The table below lists the calculated electron affinity and band gap of 19 films with (11-20) faces. All values were obtained with PBEsol+D3 in SIESTA 5.4.2. The geometries were taken from an earlier relaxation with PBEsol.

```
crystal            crystal structure                     film  electron affinity (eV)  band gap (eV)
ZnGeO3(11-20)                    R3c                   10.1 Å                   5.862           1.10
AlInO3(11-20)                    R3c                   10.3 Å                   4.803           1.85
Be3Si3SbP5(11-20)                  –  11 Å, Sb at the surface                   4.641           0.21
B10As2P3N5(11-20)                  –   7 Å, As at the surface                   4.612           0.21
GaIn3N4(11-20)                   R3m                    8.6 Å                   4.566           0.50
Al4GaP5(11-20)                   R3m                    7.7 Å                   4.287           1.23
AlGa2As2P(11-20)                P3m1                    7.9 Å                   4.111           1.06
GaBiO3(11-20)                    R3c                   11.0 Å                   4.086           2.34
B10Sb2P3N5(11-20)                  –   7 Å, Sb at the surface                   4.045           0.35
Mg3ZnS4(11-20)                  R-3m                    5.5 Å                   4.001           0.29
GaAlN2(11-20)                   P3m1                    4.7 Å                   3.826           1.64
LiAlS2(11-20)                   P3m1                   11.3 Å                   3.592           2.30
K2SeBr2O5(11-20)                   –  12 Å, Se at the surface                   3.367           2.31
MgZnTe2(11-20)                   R3m                    6.6 Å                   3.341           2.05
Mg3P2(11-20)                   P-3m1                    8.3 Å                   3.255           0.97
LaGaO3(11-20)                   R-3c                    5.5 Å                   2.940           2.98
KBrO3(11-20)                       –   12 Å, O at the surface                   2.426           3.88
CsLuS2(11-20)               P6_3/mmc                    7.9 Å                   1.513           2.43
La2SO2(11-20)                  P-3m1                    6.0 Å                   1.457           2.33
```

The electron affinity and the band gap tend to move in opposite directions: a larger electron affinity usually comes with a smaller band gap. Not every pair follows the rule. For AlInO3(11-20) the electron affinity is 4.803 eV and for Mg3ZnS4(11-20) it is 4.001 eV, yet the band gap of AlInO3(11-20) (1.85 eV) is larger than that of Mg3ZnS4(11-20) (0.29 eV). Although GaBiO3(11-20) and B10Sb2P3N5(11-20) are very close in electron affinity, at 4.086 eV and 4.045 eV, their values of the band gap, 2.34 eV and 0.35 eV, are clearly apart. The largest electron affinity in the table belongs to ZnGeO3(11-20), at 5.862 eV, and the smallest to La2SO2(11-20), at 1.457 eV. Among the entries, 4 contain sulfur. Their mean electron affinity is 2.641 eV, compared with 4.011 eV for the rest.